Computed minimum direct gaps of crystals that contain zirconium

The following values are calculated, not measured: minimum direct gaps for 13 crystals that contain zirconium, obtained with SCAN in VASP 6.6.1. The geometries used here come from an earlier relaxation with PBE. Unlike the other columns, the mean atomic mass is taken from the formula rather than from any calculation.

| crystal | structure | mean atomic mass (u) | minimum direct gap (eV) |
|---|---|---|---|
| ZrSiO4 | F-43m | 30.55 | 5.37 |
| ZrO2 | I4_1/amd | 41.07 | 4.64 |
| ZrO2 | Pca2_1 | 41.07 | 4.46 |
| SrZrO3 | Imma | 45.37 | 4.18 |
| Sr3Zr2O7 | I4/mmm | 46.44 | 3.92 |
| BaCaZr2O6 | P4/mmm | 45.59 | 3.79 |
| Sr2ZrSnO6 | P4/mmm | 48.12 | 3.40 |
| Li2ZrMoO6 | R3 | 29.70 | 3.02 |
| CaZr2SnO6 | P4/mmm | 43.72 | 2.91 |
| ZrSnPb2O6 | P4/mmm | 72.03 | 2.75 |
| Ba3ZrSn2O9 | Cmmm | 58.98 | 2.61 |
| ZrTiSn2O6 | R3m | 47.25 | 2.56 |
| ZrTi2Pb3O9 | P4/mmm | 63.50 | 2.05 |

The largest minimum direct gap in the table belongs to ZrSiO4 (5.37 eV), and the smallest to ZrTi2Pb3O9 (2.05 eV). On the whole, the minimum direct gap runs against the mean atomic mass: where the mean atomic mass is higher, the minimum direct gap is usually smaller. One departure from the trend: SrZrO3 has a higher mean atomic mass than Li2ZrMoO6 (45.37 u versus 29.70 u), while its minimum direct gap is larger (4.18 eV versus 3.02 eV). For Sr3Zr2O7 the mean atomic mass is 46.44 u, and for ZrTiSn2O6 it is 47.25 u, so the two are close. Their minimum direct gaps, however, are 3.92 eV and 2.56 eV. Of the crystals listed, 5 contain tin. Their mean minimum direct gap is 2.85 eV, while the others have a mean of 3.93 eV.